Below are band gap and mean nearest-neighbour distance of 8 sheets that contain tin. The values come from AM05 calculations run in SIESTA 5.4.2.

| crystal | band gap (eV) | mean nearest-neighbour distance (Å) |
|---|---|---|
| ZrSnO4 | 2.459 | 2.11 |
| HfMoSnS6 | 0.267 | 2.46 |
| HfSn2S6 | 0.839 | 2.57 |
| TaSnSe4 | 0.000 | 2.62 |
| Sn2SeS | 1.125 | 2.66 |
| ZrSnSe4 | 0.000 | 2.71 |
| HfSnTe2Se2 | 0.000 | 2.74 |
| Zr2HfSnTe8 | 0.000 | 2.89 |

Crystals with a larger mean nearest-neighbour distance mostly have a smaller band gap. The tendency does not hold for Sn2SeS and HfMoSnS6. Despite a larger mean nearest-neighbour distance (2.66 Å against 2.46 Å), Sn2SeS has a larger band gap, 1.125 eV against 0.267 eV.